In this exercise we work with 7 sheets that contain sulfur, whose mean nearest-neighbour distance, interlayer binding energy, layer spacing and band gap were computed at the r2SCAN+D3(BJ) level in GPAW 26.7.0.

\begin{tabular}{lrrrrr}
\hline
crystal & form & mean nearest-neighbour distance (Å) & binding energy of the two layers (J/m²) & layer spacing (Å) & band gap (eV) \\
\hline
TaS2 & parallel, S over a hollow & 2.4678 & 0.417 & 6.125 & 0.0 \\
SnSeS & parallel, Se over S & 2.6239 & 0.168 & 6.843 & 1.0 \\
MoTeS & turned 180°, Te over S & 2.5175 & 0.302 & 7.178 & 0.0 \\
GaS & turned 180°, S over Ga & 2.3362 & 0.256 & 7.807 & 2.4 \\
GaInSeS & turned 180°, Se over In & 2.4912 & 0.252 & 8.152 & 1.7 \\
Bi2S3 & turned 180°, S over Bi & 2.7731 & 0.290 & 9.412 & 1.1 \\
Bi2Te2S & parallel, Te over S & 3.0134 & 0.299 & 10.179 & 0.9 \\
\hline
\end{tabular}

Next, set band gap against interlayer binding energy. On the whole, the crystals with a larger band gap are those with a lower interlayer binding energy. Compare GaS with SnSeS. With 2.4 eV against 1.0 eV, GaS has the larger band gap, and still its interlayer binding energy is higher: 0.256 J/m² against 0.168 J/m².